### Maximum gap near the Fermi level, distance to the site's neighbours and change in volume per atom: point defects in crystals that contain nitrogen

Below are 9 point defects in crystals that contain nitrogen, each with its maximum gap near the Fermi level, distance to the site's neighbours and change in volume per atom as calculated with PBEsol in the unnamed plane-wave code.

```
crystal     crystal structure                      defect  max. gap near the Fermi level (eV)  mean distance to neighbours (Å)  change in volume (%)
Ta3NbN4O4                  Cm                     8.33% C                                1.34                           1.9952                 0.559
Ge3N4                  P6_3/m                     6.25% O                                1.50                           1.9167                 1.721
Ta3N5                    Cmcm                    8.33% Sn                                1.39                           2.1597                 1.116
MgGeN2                   R-3m   S-doped, cell of 28 atoms                                1.68                           2.3450                 6.545
B6PN5                    P31m                     16.7% C                                3.37                           1.6184                −1.944
AlGa2N3                  Imm2  Si-doped, cell of 30 atoms                                2.55                           1.7847                −0.701
AlGa2In3N6                 Cm  Pb-doped, cell of 36 atoms                                0.45                           2.1890                 1.329
Ga3InN4                P6_3mc  Zn-doped, cell of 32 atoms                                0.97                           2.0079                 0.208
Y2ScGaN4                  R3m  Sr-doped, cell of 32 atoms                                0.59                           2.4804                 1.374
```

Crystals with a larger change in volume per atom mostly have a larger distance to the site's neighbours too. Ta3N5 with 8.33% Sn and Ge3N4 with 6.25% O are one counterexample. The change in volume per atom of Ge3N4 with 6.25% O (1.721 %) is larger than that of Ta3N5 with 8.33% Sn (1.116 %), but the distance to the site's neighbours of Ge3N4 with 6.25% O (1.9167 Å) is smaller than that of Ta3N5 with 8.33% Sn (2.1597 Å). The distance to the site's neighbours ranges from 1.6184 Å for B6PN5 with 16.7% C up to 2.4804 Å for Sr-doped Y2ScGaN4.